For this exercise we take 19 films that contain indium and tabulate their ionisation energy, band gap and electron affinity, values that were calculated with HSE03 using VASP 6.6.1. We start from structures that had already been relaxed with PBEsol.

```
crystal                 crystal structure                    film  ionisation energy (eV)  band gap (eV)  electron affinity (eV)
AlIn2Sb2As(11-20)                    P3m1                   6.6 Å                    5.13           0.59                   4.546
Al2Ga2In2Sb3As3(10-10)                  –  7 Å, Sb at the surface                    4.29           0.62                   3.665
In3Sb2P(010)                         Imm2                   6.7 Å                    5.05           0.69                   4.360
AlGaInBiSb4(100)                      I-4                  12.8 Å                    5.18           0.86                   4.320
GaInSb2(11-20)                       P3m1                   6.7 Å                    5.18           0.87                   4.306
In2SbP(110)                             –  8 Å, Sb at the surface                    4.51           0.89                   3.624
InAs(10-10)                      wurtzite                  14.9 Å                    5.09           0.92                   4.170
In2CS(11-20)                         P3m1                   7.6 Å                    5.17           1.00                   4.174
Sc2AlIn3N6(010)                         –  10 Å, N at the surface                    4.32           1.06                   3.260
GaInAs2(11-20)                        R3m                  10.4 Å                    5.16           1.20                   3.961
In3SbAs2(11-20)                      P3m1                   8.8 Å                    5.07           1.23                   3.836
In3SbAsP(010)                        Imm2                   4.4 Å                    5.06           1.52                   3.534
Al2Ga2In2As3P3(10-10)                   –   7 Å, P at the surface                    5.61           1.76                   3.849
InP(110)                                –   8 Å, P at the surface                    5.54           1.80                   3.741
Al4InP5(11-20)                        R3m                   7.8 Å                    6.00           1.87                   4.129
YScInN3(010)                         Imm2                   7.0 Å                    4.30           2.10                   2.192
In3As2N(100)                         Imm2                   4.0 Å                    5.62           2.12                   3.494
Al3InN4(010)                           Cm                   8.0 Å                    6.02           2.52                   3.500
AlInP2(11-20)                         R3m                   4.0 Å                    6.07           2.56                   3.517
```

The band gap is largest for AlInP2(11-20), at 2.56 eV, and smallest for AlIn2Sb2As(11-20), at 0.59 eV. The electron affinity and the band gap tend to move in opposite directions: where the electron affinity is larger, the band gap is usually smaller. One exception is In2CS(11-20) compared with Al2Ga2In2Sb3As3(10-10). Its electron affinity of 4.174 eV exceeds the 3.665 eV of Al2Ga2In2Sb3As3(10-10), while its band gap of 1.00 eV is larger than the 0.62 eV of Al2Ga2In2Sb3As3(10-10). We find another departure from the pattern in Al4InP5(11-20) and In2SbP(110). With 4.129 eV, the electron affinity of Al4InP5(11-20) is larger than the 3.624 eV of In2SbP(110), and yet the band gap of Al4InP5(11-20), 1.87 eV, is larger than that of In2SbP(110), 0.89 eV. The 8 crystals that contain antimony have a mean band gap of 0.91 eV, while the others average 1.72 eV.